The table below lists the mean nearest-neighbour distance and density of 16 crystals of space group P2/m, calculated with PET-OMAD-S in UPET 0.3.1. No calculation is needed for the mean atomic mass, which is determined by the formula.

| crystal | mean atomic mass (u) | mean nearest-neighbour distance (Å) | density (g/cm³) |
|---|---|---|---|
| AlAgB4C4 | 22.6 | 1.677 | 3.98 |
| ScAlN2 | 25.0 | 2.103 | 4.25 |
| YScN2 | 40.5 | 2.311 | 5.28 |
| Mg2ZnGe3S6 | 43.7 | 2.604 | 4.04 |
| Y6ScBN8 | 43.8 | 2.262 | 5.61 |
| ScAlIn2N4 | 44.7 | 2.179 | 6.64 |
| Li2ScTaS4 | 46.0 | 2.514 | 4.69 |
| CaMgZn4As4 | 62.6 | 2.566 | 5.31 |
| Hf2TiN3 | 74.5 | 2.187 | 11.52 |
| ZrTa7C8 | 90.9 | 2.220 | 13.57 |
| GaInTl2Se4 | 113.6 | 2.796 | 7.51 |
| NiPtRu2 | 114.0 | 2.633 | 14.42 |
| WMo | 139.9 | 2.718 | 14.96 |
| CuAu3Sn4 | 141.2 | 2.726 | 10.92 |
| CuAu3Sb4 | 142.7 | 2.735 | 10.73 |
| RuW3 | 163.1 | 2.684 | 17.82 |

In general, a higher mean atomic mass goes with a larger mean nearest-neighbour distance in this table, though not in every case. Compared with Mg2ZnGe3S6, Hf2TiN3 has the higher mean atomic mass (74.5 u against 43.7 u), but its mean nearest-neighbour distance, 2.187 Å, is smaller than the 2.604 Å of Mg2ZnGe3S6. At 2.796 Å, the mean nearest-neighbour distance of GaInTl2Se4 is the largest in the table, while AlAgB4C4 has the smallest, 1.677 Å. Some of these crystals exist only on paper, and calculations like these cannot tell which of them can be made.